**Values of density of states near the Fermi level, volume per atom and product of resistivity and mean free path in crystals of two elements**

The 8 crystals of two elements in the table below were calculated with r2SCAN in the unnamed code, and for each we give the density of states near the Fermi level, volume per atom and product of resistivity and mean free path.

\begin{tabular}{lrrrr}
\hline
crystal & structure & DOS within 0.2 eV of the Fermi level (states/eV per atom) & volume per atom (Å³) & resistivity × mean free path (×10⁻¹⁶ Ω m²) \\
\hline
RuMo & P-3m1 & 0.8 & 14.65 & 6.492 \\
NbP2 & P6/mmm & 0.6 & 14.77 & 5.909 \\
W2Mo & P-3m1 & 0.4 & 15.82 & 7.781 \\
Zn2Au & antifluorite & 0.3 & 18.18 & 8.286 \\
Al4Ag & I4/m & 0.3 & 16.37 & 7.489 \\
TaC & rock salt & 0.3 & 11.10 & 7.005 \\
Au5Pd & R32 & 0.3 & 17.09 & 9.638 \\
Al5Mo & R32 & 0.2 & 15.14 & 19.310 \\
\hline
\end{tabular}

Broadly, where the density of states near the Fermi level is higher, the product of resistivity and mean free path is smaller. Compare W2Mo and TaC. W2Mo has the higher density of states near the Fermi level, 0.4 states/eV per atom against 0.3 states/eV per atom, yet the product of resistivity and mean free path of W2Mo, at 7.781 ×10⁻¹⁶ Ω m², is larger than the 7.005 ×10⁻¹⁶ Ω m² of TaC. Of all the entries, RuMo reaches the highest density of states near the Fermi level (0.8 states/eV per atom), while Al5Mo has the lowest density of states near the Fermi level (0.2 states/eV per atom).